Films with (110) faces and their calculated surface energy and mean nearest-neighbour distance

For 9 films with (110) faces, the table gives the surface energy and mean nearest-neighbour distance as obtained from SevenNet-l3i5 calculations carried out with SevenNet.

```
crystal,crystal structure,film,surface energy (J/m²),mean nearest-neighbour distance (Å)
PbSe(110),rock salt,10.9 Å,0.38,2.9830
PbSnS2(110),P4/mmm,8.8 Å,0.21,2.8733
ScAuSn(110),half-Heusler,16.1 Å,0.79,2.7864
W(110),bcc,9.0 Å,3.24,2.6720
Al2Au(110),antifluorite,4.3 Å,1.06,2.5831
WMoSi4(110),P4/mmm,9.0 Å,1.62,2.5266
Mn2CoSi(110),F-43m,6.0 Å,2.00,2.3752
Ca3CdO4(110),P4/mmm,11.9 Å,0.60,2.3656
Cs2YAgF6(110),Fm-3m,6.6 Å,0.22,2.3655
```

- Of the crystals listed, W(110) has the highest surface energy, 3.24 J/m², and PbSnS2(110) the lowest, 0.21 J/m².
- The surface energy does not follow the mean nearest-neighbour distance in any recognisable way here.
- Although the mean nearest-neighbour distance is almost equal for Mn2CoSi(110) (2.3752 Å) and Ca3CdO4(110) (2.3656 Å), the surface energy differs markedly, 2.00 J/m² against 0.60 J/m².